For 10 crystals of space group P3m1 that contain gold, the density and volume per atom were calculated with PET-OMat-S using UPET, and the results are given below. The mean atomic mass listed in the table follows from the formula of each crystal rather than from the computed results.

| crystal | density (g/cm³) | mean atomic mass (u) | volume per atom (Å³) |
|---|---|---|---|
| CoCuAu | 12.694 | 106.48 | 13.93 |
| Co7Au2Sn3 | 10.845 | 96.88 | 14.83 |
| NiAuPdSn | 10.718 | 120.20 | 18.62 |
| In2CuAgAu | 9.836 | 119.61 | 20.19 |
| Ni2AgAuPd2Sn2 | 9.629 | 109.06 | 18.81 |
| In4Co3Au | 9.261 | 104.13 | 18.67 |
| InAuSb2 | 6.971 | 138.83 | 33.07 |
| GaAuSe2 | 6.670 | 106.16 | 26.43 |
| CuAuBr2 | 6.648 | 105.08 | 26.25 |
| CuAuCl2 | 6.249 | 82.85 | 22.02 |

- The largest volume per atom in the table is found for InAuSb2 (33.07 Å³), the smallest for CoCuAu (13.93 Å³).
- The density and the volume per atom largely run in opposite directions: the larger the volume per atom, the lower the density in most cases.
- One deviation is found for InAuSb2 and CuAuCl2. The volume per atom is 33.07 Å³ for InAuSb2 and 22.02 Å³ for CuAuCl2, while the density is 6.971 g/cm³ and 6.249 g/cm³, so the density of InAuSb2 is higher despite its larger volume per atom.
- That InAuSb2 is denser than CuAuCl2 while taking up more volume per atom is accounted for by the average mass of its atoms, 138.83 u compared with 82.85 u.
- Of the crystals listed, 3 contain cobalt. Their mean volume per atom is 15.81 Å³, against 23.63 Å³ for the remaining entries.

These calculations give no indication of whether every crystal listed can be made. Some of the crystals exist only on paper.